### Calculated minimum direct gaps for crystals that contain oxygen

We calculated minimum direct gaps for 11 crystals that contain oxygen with HSE06, running VASP. The values follow. Before these calculations, all structures had been relaxed with LDA. The mean atomic masses are fixed by the formulas and were not calculated.

\begin{tabular}{lrrr}
\hline
crystal & structure & mean atomic mass (u) & minimum direct gap (eV) \\
\hline
PbTiO3 & cubic perovskite & 60.6 & 2.680 \\
LaInO3 & P3m1 & 60.3 & 3.243 \\
HfSiO4 & Cmmm & 45.1 & 3.600 \\
ScZnInO4 & R3m & 41.3 & 3.630 \\
LiLaTi2O6 & Pmm2 & 33.8 & 3.673 \\
TiO2 & Fd-3m & 26.6 & 4.965 \\
LaAlO3 & cubic perovskite & 42.8 & 5.082 \\
Mg2TiGeO6 & R3 & 26.5 & 5.144 \\
Sc2TiZnO6 & R3 & 29.9 & 5.198 \\
La2AlGaO6 & R-3 & 47.1 & 5.978 \\
MgZnSi2O6 & R3 & 24.2 & 7.075 \\
\hline
\end{tabular}

Crystals with a higher mean atomic mass mostly have a smaller minimum direct gap. An exception is La2AlGaO6. Its mean atomic mass, 47.1 u, is higher than that of LiLaTi2O6, 33.8 u, but its minimum direct gap, 5.978 eV, is larger than the 3.673 eV of LiLaTi2O6. The minimum direct gap is largest for MgZnSi2O6 and smallest for PbTiO3.